### The change in volume per atom and distance to the site's neighbours of point defects in crystals that contain gallium

The calculations cover 14 point defects in crystals that contain gallium. They were run with PET-OMat-S in UPET. The table collects the resulting change in volume per atom and distance to the site's neighbours.

| crystal | crystal structure | defect | change in volume (%) | mean distance to neighbours (Å) |
|---|---|---|---|---|
| GaIn2P3 | P3m1 | Ge-doped, +0.5% biaxial strain in the (0001) plane, cell of 24 atoms | −1.0 | 2.3961 |
| Ga4In2Sb5As | Pm | Si-doped, cell of 24 atoms | −1.8 | 2.6391 |
| Sc2Al3GaN6 | Amm2 | 8.33% C | 0.8 | 2.1237 |
| Ga2InN3 | P3m1 | Ge-doped, cell of 36 atoms | 0.0 | 1.9389 |
| Sc2GaInO6 | R3 | Sn-doped, cell of 40 atoms | 1.4 | 2.1026 |
| AlGa3AsN3 | P3m1 | 16.7% C | 0.8 | 2.0257 |
| GaAlN2 | R-3m | 12.5% Ge | 0.4 | 2.0798 |
| GaBP2 | R3m | Zn-doped, +1% biaxial strain in the (0001) plane, cell of 28 atoms | 0.2 | 2.2879 |
| GaAgO2 | P6_3/mmc | 6.25% N | 0.1 | 2.0027 |
| AlGa4InP6 | R3 | Si-doped, cell of 24 atoms | −0.9 | 2.2932 |
| GaIn2As3 | I-4m2 | 10% Cd | −0.3 | 2.6486 |
| GaAlAs2 | R3m | Te-doped, cell of 28 atoms | 2.1 | 2.7211 |
| ScGaN2 | R-3m | Cd-doped, cell of 28 atoms | 1.3 | 2.3401 |
| AlGa2In2Sb5 | R3m | Cd-doped, cell of 40 atoms | 0.6 | 2.8168 |

The range of the distance to the site's neighbours runs from 1.9389 Å for Ge-doped Ga2InN3 to 2.8168 Å for Cd-doped AlGa2In2Sb5. In this table, knowing the change in volume per atom of a crystal tells us little about its distance to the site's neighbours. The 5 crystals that contain nitrogen have a mean distance to the site's neighbours of 2.1016 Å. The others have a mean of 2.4342 Å.